The density and mean nearest-neighbour distance of 16 crystals of space group P-6m2 are listed below. They were computed with SIESTA 5.4.2, using vdW-DF-cx. The mean atomic mass in the table was not calculated. It is taken from the formula.

```
crystal      mean atomic mass (u)  density (g/cm³)  mean nearest-neighbour distance (Å)
BN                             12             2.41                               1.4587
AlBP2                          25             1.79                               2.1179
CaInH2N                        34             2.84                               2.2131
ZnFeO2                         38             5.58                               1.9982
Ti3MoS8                        41             3.73                               2.4306
Sc2AlAs3                       57             4.69                               2.7157
CdZnS2                         60             3.96                               2.4029
NbCo6Si2Ge4                    61             8.15                               2.4094
Ni2PI                          69             6.81                               2.4404
NbPI                           84             6.19                               2.6800
ZnPbS2                         84             5.13                               2.4900
Cu2AgSb                        89             8.25                               2.5441
InCu2Sb                        91             8.04                               2.6106
WSnSe4                        103             7.55                               2.6671
Pd2SnBi                       135            10.41                               2.7875
ReWTe4                        147             9.77                               2.7305
```

- The mean nearest-neighbour distance ranges from 1.4587 Å for BN to 2.7875 Å for Pd2SnBi.
- The table shows a link between the two properties. A higher mean atomic mass mostly comes with a larger mean nearest-neighbour distance.
- ZnPbS2 does not fit the pattern when set beside Sc2AlAs3. Its mean atomic mass is higher (84 u against 57 u). Its mean nearest-neighbour distance is smaller (2.4900 Å against 2.7157 Å).